Calculated minimum direct gaps of crystals of two elements

Listed below are 7 crystals of two elements together with their minimum direct gaps, as calculated in SIESTA at the vdW-DF-cx level. Structural relaxation was carried out earlier with PBE+D3(BJ) and not repeated for these calculations. Unlike the other columns, the mean atomic mass is fixed by the formula and was not computed.

| crystal | structure | minimum direct gap (eV) | mean atomic mass (u) |
|---|---|---|---|
| GaN | P6_3mc | 1.267 | 41.87 |
| GaN | rock salt | 2.666 | 41.87 |
| GaN | zinc blende | 1.733 | 41.87 |
| SnS2 | CdI2 type | 1.659 | 60.94 |
| PtO2 | P6_3mc | 1.872 | 75.69 |
| WS2 | R3m | 1.962 | 82.65 |
| Sb2Se3 | Pnma | 0.871 | 96.09 |

Of the crystals listed, GaN (rock salt) has the largest minimum direct gap (2.666 eV) and Sb2Se3 the smallest (0.871 eV). We find no clear pattern linking the minimum direct gap to the mean atomic mass in this set.